The minimum direct gaps of crystals of space group P-3m1

The table below lists the minimum direct gaps of 17 crystals of space group P-3m1, as calculated with HSE06 in VASP 6.6.1. Keep in mind where the structures come from. They were relaxed earlier with PBEsol. Unlike the other columns, the mean atomic mass needs no calculation. The formula gives it.

| crystal | mean atomic mass (u) | minimum direct gap (eV) |
|---|---|---|
| Mg2TiO4 | 22.9 | 6.04 |
| CaBe2P2 | 24.0 | 2.21 |
| Sc3C2F | 29.6 | 1.21 |
| Na2PdC2 | 35.3 | 1.61 |
| Si5Ge | 35.5 | 1.50 |
| K2PdC2 | 41.7 | 2.22 |
| YbLaAl2O6 | 46.2 | 5.48 |
| LaScO3 | 46.4 | 4.62 |
| ScInN2 | 46.9 | 2.29 |
| Ce2TiO6 | 47.1 | 2.58 |
| Zr2HfO6 | 50.8 | 5.40 |
| Ce2ZrO6 | 51.9 | 3.51 |
| SrZn2P2 | 56.1 | 1.89 |
| YInN2 | 57.9 | 2.02 |
| Lu2GaInO6 | 63.0 | 2.79 |
| CaMg2Sb2 | 66.4 | 2.02 |
| Rb4PtSnBr12 | 89.7 | 2.44 |

Look at the mean atomic mass and minimum direct gap columns side by side. No clear trend appears in this set.